### Tabulated work function and mean nearest-neighbour distance for films with (111) faces

The table that follows gives calculated values of work function and mean nearest-neighbour distance for 6 films with (111) faces. All calculations were run in SIESTA 5.4.2 with RPBE.

```
crystal,film,work function (eV),mean nearest-neighbour distance (Å)
Li2Mg15Cd3(111),"13 Å, Li at the surface",3.304,3.112
Mg3Cd(111),"13 Å, Cd at the surface",3.310,3.109
Mg15Al2Cd3(111),"13 Å, Al at the surface",3.342,3.091
AuBi2(111),"8 Å, Bi at the surface",3.655,3.064
AuBiSb(111),"8 Å, Sb at the surface",4.228,3.034
AgAuBi(111),"8 Å, Ag at the surface",4.340,2.935
```

The mean nearest-neighbour distance ranges from 2.935 Å for AgAuBi(111) to 3.112 Å for Li2Mg15Cd3(111). Sorted by mean nearest-neighbour distance, the crystals fall in exactly the reverse order of that obtained by sorting them by work function.